Drude plasma energy and basal-plane phonon-limited resistivity at 300 K for a set of crystals that contain nickel

The table lists the Drude plasma energy and basal-plane phonon-limited resistivity at 300 K of 11 crystals that contain nickel, calculated with r2SCAN in the unnamed plane-wave code. The column of mean atomic mass follows from composition alone.

```
crystal   structure  Drude plasma energy (eV)  basal-plane phonon-limited resistivity at 300 K (μΩ cm)  mean atomic mass (u)
In4NiPd      P4/mmm                      7.36                                                        6                104.07
ZrNiSi4        R-3m                      3.29                                                       39                 43.71
VNi3         I4/mmm                      3.91                                                       14                 56.76
NiS       NiAs type                      4.47                                                       55                 45.38
NiRu5         P-6m2                      7.18                                                       10                 94.01
AlGaNi2      P4/mmm                      7.26                                                        7                 53.52
NiSe      NiAs type                      4.99                                                       39                 68.83
Al3Ni2        P-3m1                      5.38                                                        4                 39.67
NiCu2        I4/mmm                      6.44                                                        3                 61.93
TaAl3Ni2     P4/mmm                      4.77                                                       13                 63.21
NiCu2Pt      P4/mmm                      6.12                                                        6                 95.22
```

Of the crystals listed, NiS has the highest basal-plane phonon-limited resistivity at 300 K (55 μΩ cm) and NiCu2 the lowest basal-plane phonon-limited resistivity at 300 K (3 μΩ cm). The basal-plane phonon-limited resistivity at 300 K is mostly lower where the Drude plasma energy is higher, though not in every case. NiRu5 and Al3Ni2 run against this tendency: NiRu5 has the higher Drude plasma energy (7.18 eV against 5.38 eV), yet its basal-plane phonon-limited resistivity at 300 K is higher (10 μΩ cm against 4 μΩ cm). In4NiPd and NiCu2 form a further exception: In4NiPd has the higher Drude plasma energy (7.36 eV against 6.44 eV), yet its basal-plane phonon-limited resistivity at 300 K is higher than that of NiCu2 (6 μΩ cm against 3 μΩ cm).